**Calculated minimum direct gaps for crystals of three elements**

Using the unnamed code with HISS, the minimum direct gaps of 9 crystals of three elements were calculated, and they are listed in the following table. The calculations used crystal structures that had been relaxed beforehand with r2SCAN. The mean atomic mass in the table is not a calculated result but follows directly from the formula.

```
crystal   structure  minimum direct gap (eV)  mean atomic mass (u)
MgSn2O3        P3m1                      2.5                 51.62
Li2GeF6        P321                     10.4                 22.28
LaAlO3         R-3c                      6.2                 42.78
Li2PbF6        P321                      6.4                 37.23
SiGe2C3        P3m1                      4.8                 34.90
Sc2GeTe4      I-4m2                      1.1                 96.13
Ga2AsP           Cm                      2.4                 61.34
GeBi2Te4      I-4m2                      0.2                143.00
MgZn2O3        P3m1                      3.9                 33.84
```

The largest minimum direct gap belongs to Li2GeF6, at 10.4 eV, while GeBi2Te4 has the smallest, at 0.2 eV. Crystals with a larger minimum direct gap mostly have a lower mean atomic mass. LaAlO3 and MgZn2O3 break the pattern. The minimum direct gap is 6.2 eV for LaAlO3 and 3.9 eV for MgZn2O3, yet the mean atomic mass of LaAlO3, 42.78 u, is higher than the 33.84 u of MgZn2O3.